Here we compare 9 crystals of space group Cm that contain phosphorus by their Poisson's ratio, Young's modulus and volume per atom. All values come from calculations with PET-OMat-S in UPET 0.3.1.

| crystal | Poisson's ratio | Young's modulus (GPa) | volume per atom (Å³) |
|---|---|---|---|
| Cs4Sb3AsP2 | 0.282 | 11.73 | 45.845 |
| Al2Ga3Sb4P | 0.246 | 76.02 | 28.054 |
| Al2Ga3Sb3AsP | 0.244 | 82.11 | 26.677 |
| AlGaIn3As4P | 0.267 | 77.48 | 26.429 |
| Al2Ga3Sb2As2P | 0.242 | 87.46 | 25.461 |
| Ge2SnPbAs2P2 | 0.306 | 54.39 | 22.556 |
| NbWAs2P2 | 0.240 | 219.45 | 16.884 |
| Ta3Nb3AsP5 | 0.263 | 271.94 | 16.306 |
| Al2PN | 0.266 | 167.27 | 15.022 |

The smallest volume per atom belongs to Al2PN (15.022 Å³), the largest volume per atom to Cs4Sb3AsP2 (45.845 Å³). The Young's modulus and the volume per atom tend to move in opposite directions: a higher Young's modulus usually comes with a smaller volume per atom.

Compare Al2Ga3Sb3AsP with Ge2SnPbAs2P2: the Young's modulus is 82.11 GPa for Al2Ga3Sb3AsP and 54.39 GPa for Ge2SnPbAs2P2, while the volume per atom is 26.677 Å³ and 22.556 Å³. So the crystal with the higher Young's modulus here has the larger volume per atom. If we average over the 4 crystals that contain antimony, we obtain a volume per atom of 31.509 Å³. The remaining crystals give 19.439 Å³.